This section collects minimum direct gaps for 7 crystals of space group P6_3mc. The values are results of PBE0@PBE calculations carried out with GPAW. Structural relaxation had been done separately, with r2SCAN+D3(BJ), prior to the calculations reported here. Note on the table: the mean atomic mass follows from the formula and is not an output of the calculations.

| crystal | mean atomic mass (u) | minimum direct gap (eV) |
|---|---|---|
| GaSe | 74.3 | 2.350 |
| PbI2 | 153.7 | 3.615 |
| BiTeI | 154.5 | 2.297 |
| Ag2IBr | 105.6 | 2.885 |
| GaInS2 | 62.2 | 2.564 |
| WAsBr | 112.9 | 2.254 |
| SnSeS | 76.6 | 2.459 |

Among these crystals, PbI2 has the largest minimum direct gap (3.615 eV), while WAsBr has the smallest (2.254 eV). The minimum direct gap does not follow the mean atomic mass in any evident way for this set of crystals. The mean atomic mass is almost equal for PbI2 (153.7 u) and BiTeI (154.5 u), whereas the minimum direct gap is 3.615 eV for the former and 2.297 eV for the latter.